We calculated the density of states near the Fermi level, surface energy, net spin moment per atom and work function of 15 films that contain iron with PBEsol, using VASP. The table shows the results.

\begin{tabular}{lrrrrrr}
\hline
crystal & crystal structure & film & DOS within 0.2 eV of the Fermi level (states/eV per atom) & surface energy (J/m²) & net moment per atom (μB) & work function (eV) \\
\hline
RbFe2Bi2(101) & I4/mmm & 3.5 Å & 0.52 & 0.6 & 1.00 & 3.7 \\
MnAl2FeSn2(001) & P-4m2 & 6.0 Å & 0.83 & 1.0 & 0.49 & 4.7 \\
KMnFeAs2(110) & Cmme & 4.9 Å & 0.66 & 1.0 & 0.91 & 3.7 \\
LiFeAs(100) & P4/nmm & 3.7 Å & 0.57 & 1.3 & 0.68 & 4.1 \\
FeGe2(101) & I4/mcm & 3.7 Å & 0.69 & 1.3 & 0.56 & 4.5 \\
LaFeSi(100) & P4/nmm & 4.0 Å & 0.45 & 1.4 & 0.31 & 2.9 \\
ZnFeNi2(110) & Pmmm & 4.1 Å & 0.52 & 1.8 & 0.96 & 4.8 \\
MnFeNiPd(110) & Pmm2 & 4.3 Å & 0.94 & 1.9 & 2.04 & 4.7 \\
FeCoPt(100) & Imm2 & 6.6 Å & 1.07 & 2.5 & 1.68 & 4.6 \\
FeCo2(11-20) & P-6m2 & 3.7 Å & 1.10 & 2.7 & 2.12 & 4.3 \\
Fe2CoNi2(110) & I4/mmm & 5.2 Å & 1.32 & 2.7 & 1.72 & 4.8 \\
Fe5CoNi4(110) & P2/m & 4.3 Å & 1.09 & 2.8 & 1.82 & 4.6 \\
MnFeP2(010) & Pmn2\_1 & 5.2 Å & 0.91 & 2.8 & 0.85 & 4.9 \\
Fe3NiB2(110) & Fmm2 & 7.2 Å & 0.69 & 2.9 & 1.06 & 4.5 \\
MnFe2Co(110) & P4mm & 5.9 Å & 1.35 & 2.9 & 2.15 & 4.9 \\
\hline
\end{tabular}

As a tendency, the net spin moment per atom increases with the density of states near the Fermi level, so crystals with a higher density of states near the Fermi level mostly show a larger net spin moment per atom. MnAl2FeSn2(001) and RbFe2Bi2(101) break the pattern. The density of states near the Fermi level is 0.83 states/eV per atom for MnAl2FeSn2(001) and 0.52 states/eV per atom for RbFe2Bi2(101), yet the net spin moment per atom of MnAl2FeSn2(001), 0.49 μB, is smaller than the 1.00 μB of RbFe2Bi2(101). The tendency also fails for FeGe2(101) and ZnFeNi2(110). Although FeGe2(101) has the higher density of states near the Fermi level, 0.69 states/eV per atom against 0.52 states/eV per atom for ZnFeNi2(110), its net spin moment per atom of 0.56 μB is smaller than that of ZnFeNi2(110), which is 0.96 μB.